# Mean nearest-neighbour distance, elastic constant C44, elastic constant C11 and bulk modulus across crystals that contain lithium

We calculated the mean nearest-neighbour distance, elastic constant C44, elastic constant C11 and bulk modulus of 14 crystals that contain lithium with PBEsol, using the unnamed code, and collect the values below.

```
crystal                mean nearest-neighbour distance (Å)  C44 (GPa)  C11 (GPa)  bulk modulus (GPa)
LiCoO2 (R-3m)                                         1.95      59.99      367.1                 158
NaLi4F5 (I4/mmm)                                      1.97      44.67      117.5                  62
Ca2LiReO6 (Fm-3m)                                     2.04      64.77      181.5                 111
Sr2LiReO6 (Fm-3m)                                     2.07      69.91      163.5                 104
Ba2LiReO6 (Fm-3m)                                     2.10      66.74      137.0                  95
Cs2LiLaF6 (Fm-3m)                                     2.37      19.56       41.6                  35
LiGaAu (half-Heusler)                                 2.60       4.23       70.6                  64
Li2HgSiTe4 (I-42m)                                    2.60       8.36       43.0                  30
LiZn (Fd-3m)                                          2.62      52.07       65.6                  48
LiTi2 (P6_3/mmc)                                      2.63      23.71      107.9                  74
LiAu2 (CdI2 type)                                     2.68      20.20      192.8                 109
LiAsSe2 (R-3m)                                        2.70      27.54      110.3                  48
LiIn2AgTe4 (I-4)                                      2.74      16.56       43.0                  33
LiCd3 (Cu3Au type)                                    3.01      24.30       62.1                  49
```

As the elastic constant C11 grows, the bulk modulus tends to grow with it, though not in every case. NaLi4F5 and LiTi2 go against this tendency. NaLi4F5 has the higher elastic constant C11 (117.5 GPa against 107.9 GPa), yet its bulk modulus, 62 GPa, is lower than that of LiTi2, 74 GPa. A further exception is LiAsSe2: its elastic constant C11 of 110.3 GPa is higher than the 70.6 GPa of LiGaAu, yet its bulk modulus (48 GPa) is lower than that of LiGaAu (64 GPa). Among the 4 crystals that contain oxygen, the elastic constant C11 averages 212.3 GPa. Outside this group the average is 85.4 GPa.